Table of density, effective electron mass, band gap and volume per atom, crystals that contain cadmium

10 crystals that contain cadmium are listed below with their density, effective electron mass, band gap and volume per atom. All values were calculated with r2SCAN in VASP 6.6.1.

<table>
<tr><th>crystal</th><th>density (g/cm³)</th><th>electron mass (mₑ)</th><th>band gap (eV)</th><th>volume per atom (Å³)</th></tr>
<tr><td>Mg2ZnCd2Se2S3 (Cm)</td><td>4.05</td><td>0.2</td><td>2.08</td><td>24.3</td></tr>
<tr><td>MgCd3S4 (Pm)</td><td>4.11</td><td>0.2</td><td>2.08</td><td>24.7</td></tr>
<tr><td>CaCd3C4O12 (P-1)</td><td>4.25</td><td>0.7</td><td>3.72</td><td>12.1</td></tr>
<tr><td>In2CdSeS3 (P1)</td><td>4.55</td><td>0.2</td><td>1.81</td><td>27.0</td></tr>
<tr><td>CdSi2SnO7 (C2)</td><td>5.03</td><td>0.4</td><td>3.54</td><td>12.0</td></tr>
<tr><td>Zn3CdTe2S2 (Cmm2)</td><td>5.16</td><td>0.1</td><td>1.16</td><td>25.3</td></tr>
<tr><td>Cd5TeSe3S (Pm)</td><td>5.42</td><td>0.1</td><td>0.69</td><td>29.4</td></tr>
<tr><td>Cd3Pb3SeS5 (P3m1)</td><td>5.48</td><td>0.8</td><td>0.76</td><td>30.2</td></tr>
<tr><td>ZnCdTe2 (R3m)</td><td>5.65</td><td>0.1</td><td>1.22</td><td>31.8</td></tr>
<tr><td>Cd3WN4 (Pmn2_1)</td><td>7.75</td><td>0.7</td><td>1.50</td><td>15.5</td></tr>
</table>

Range of the band gap: from 0.69 eV for Cd5TeSe3S to 3.72 eV for CaCd3C4O12. A larger band gap mostly goes with a smaller volume per atom in this table. MgCd3S4 has a larger band gap than Cd3WN4 (2.08 eV against 1.50 eV). Its volume per atom is nevertheless larger: 24.7 Å³ against 15.5 Å³. Averaged over the 3 crystals that contain tellurium, the band gap is 1.02 eV. Averaged over the others, it is 2.21 eV.